**Results for crystals of space group Cm: effective hole mass and volume per atom**

This table gathers calculated values of the effective hole mass and volume per atom for 14 crystals of space group Cm. All of them come from PBEsol calculations run in SIESTA 5.4.2.

| crystal | hole mass (mₑ) | volume per atom (Å³) |
|---|---|---|
| MgZnSe2 | 0.384 | 24.83 |
| AlGaIn2N4 | 0.292 | 13.27 |
| Al4InSb5 | 0.153 | 30.46 |
| MgZn5O6 | 0.602 | 11.78 |
| Zn2Cd2HgSe5 | 0.118 | 26.56 |
| ZrSnPb2O6 | 0.657 | 14.30 |
| Al2Ga3Sb3AsP | 0.110 | 25.97 |
| Ge2Bi2S5 | 0.356 | 24.20 |
| AlIn3P4 | 0.205 | 24.36 |
| Al2In3As2P3 | 0.175 | 24.71 |
| SiGe3Sn2N8 | 0.836 | 11.04 |
| Rb2IBrO6 | 0.533 | 17.09 |
| Zn4TeSe3 | 0.268 | 23.64 |
| Mg2ZnCdTe4 | 0.397 | 32.00 |

Among all entries, Mg2ZnCdTe4 shows the largest volume per atom and SiGe3Sn2N8 the smallest volume per atom, with values of 32.00 Å³ and 11.04 Å³ respectively. The two properties tend to move in opposite directions: where the effective hole mass is larger, the volume per atom is usually smaller. The tendency does not hold for Mg2ZnCdTe4 and AlIn3P4. Here the crystal with the larger effective hole mass is Mg2ZnCdTe4 (0.397 mₑ against 0.205 mₑ), but the volume per atom of Mg2ZnCdTe4 (32.00 Å³) is larger than that of AlIn3P4 (24.36 Å³). Likewise, MgZnSe2 has a larger effective hole mass than Zn4TeSe3 (0.384 mₑ against 0.268 mₑ), and still the volume per atom of MgZnSe2 is larger, with 24.83 Å³ compared with 23.64 Å³. Averaged over the 3 crystals that contain oxygen, the volume per atom is 14.39 Å³. For the rest of the table the mean is 23.73 Å³. It should be kept in mind that these results do not show whether the crystals can all be made, as some are purely theoretical.